### Point defects in crystals that contain silicon: change in volume per atom and substitution energy

I ran PBE calculations in the unnamed plane-wave code on 13 point defects in crystals that contain silicon, and the table below collects their change in volume per atom and substitution energy.

```json
[
  {"crystal": "TiTaNbSi6", "crystal structure": "P2", "defect": "In-doped, cell of 36 atoms", "change in volume (%)": 1.9, "substitution energy (eV)": 1.854},
  {"crystal": "CoSi", "crystal structure": "CsCl type", "defect": "Pt-doped, cell of 32 atoms", "change in volume (%)": 2.6, "substitution energy (eV)": 1.133},
  {"crystal": "HfSiN2O", "crystal structure": "P2_1", "defect": "Ga-doped, cell of 30 atoms", "change in volume (%)": 2.5, "substitution energy (eV)": 4.039},
  {"crystal": "Si3N4", "crystal structure": "P31c", "defect": "O-doped, cell of 28 atoms", "change in volume (%)": 1.4, "substitution energy (eV)": 0.766},
  {"crystal": "Ge2SiN4", "crystal structure": "Pm", "defect": "Al-doped, cell of 42 atoms", "change in volume (%)": 0.1, "substitution energy (eV)": -1.318},
  {"crystal": "RuSi", "crystal structure": "P2_13", "defect": "Cu-doped, cell of 64 atoms", "change in volume (%)": -0.2, "substitution energy (eV)": 1.131},
  {"crystal": "VSiC2", "crystal structure": "P3m1", "defect": "In-doped, cell of 32 atoms", "change in volume (%)": 3.0, "substitution energy (eV)": 3.073},
  {"crystal": "NiPtSi2", "crystal structure": "Pmn2_1", "defect": "Pd-doped, cell of 32 atoms", "change in volume (%)": 1.2, "substitution energy (eV)": -0.129},
  {"crystal": "Co2Ni2Si7Ge", "crystal structure": "Fmm2", "defect": "As-doped, cell of 24 atoms", "change in volume (%)": 1.6, "substitution energy (eV)": 0.842},
  {"crystal": "Si2SnC3", "crystal structure": "Cm", "defect": "Ga-doped, cell of 24 atoms", "change in volume (%)": 1.4, "substitution energy (eV)": 1.849},
  {"crystal": "Co4SiGe3", "crystal structure": "R3", "defect": "Ga-doped, cell of 32 atoms", "change in volume (%)": 0.8, "substitution energy (eV)": 0.435},
  {"crystal": "HfPtSi", "crystal structure": "Pnma", "defect": "Ti-doped, cell of 24 atoms", "change in volume (%)": -0.9, "substitution energy (eV)": 0.315},
  {"crystal": "CaSiGe", "crystal structure": "R3m", "defect": "Zn-doped, cell of 36 atoms", "change in volume (%)": 0.9, "substitution energy (eV)": 0.529}
]
```

Where the substitution energy is higher, the change in volume per atom is usually larger too. Compare Cu-doped RuSi with Pd-doped NiPtSi2: Cu-doped RuSi has the higher substitution energy (1.131 eV versus −0.129 eV), but a change in volume per atom (−0.2 %) that is smaller than that of Pd-doped NiPtSi2 (1.2 %). With substitution energies of 1.133 eV and 1.131 eV, Pt-doped CoSi and Cu-doped RuSi are almost alike. Their changes in volume per atom, 2.6 % and −0.2 %, are not. I find the highest substitution energy for Ga-doped HfSiN2O (4.039 eV) and the lowest for Al-doped Ge2SiN4 (−1.318 eV). Averaged over the 4 crystals that contain germanium, the substitution energy is 0.122 eV, against 1.559 eV for the rest. The defects carry no charge, and atoms are exchanged with the pure elements in the energies given.